# Calculated mean nearest-neighbour distance and density of states near the Fermi level for films that contain carbon

Here are 12 films that contain carbon. The columns show mean nearest-neighbour distance and density of states near the Fermi level. These are calculated values. The method is PBEsol, and the program is VASP.

```
crystal         crystal structure    film  mean nearest-neighbour distance (Å)  DOS within 0.2 eV of the Fermi level (states/eV per atom)
Mo2C(001)                    Pbcn   5.2 Å                                 2.04                                                      0.694
Zr2SnC(11-20)            P6_3/mmc   6.7 Å                                 2.38                                                      0.687
TiTaC2(10-10)                R-3m   5.4 Å                                 2.01                                                      0.641
ScNbC2(11-20)                R-3m   4.8 Å                                 2.16                                                      0.491
Ta2NbC3(10-10)              P-3m1  10.9 Å                                 2.11                                                      0.410
TaNbC2(11-20)               P-6m2   7.6 Å                                 2.13                                                      0.402
Ti2Nb3CN4(010)               Immm   8.6 Å                                 2.10                                                      0.383
Si4GeC(010)                  Imm2   3.7 Å                                 2.20                                                      0.378
ZrVC2(11-20)                 R-3m   7.8 Å                                 2.06                                                      0.371
WSiC2(11-20)                 P3m1   9.3 Å                                 1.90                                                      0.347
ZrTaC2(110)                P4/mmm   6.8 Å                                 2.22                                                      0.284
HfTaC2(110)                P4/mmm   6.8 Å                                 2.20                                                      0.270
```

Among these crystals, Mo2C(001) has the highest density of states near the Fermi level. HfTaC2(110) has the lowest one. There is no clear trend between the mean nearest-neighbour distance and the density of states near the Fermi level. High and low values are mixed.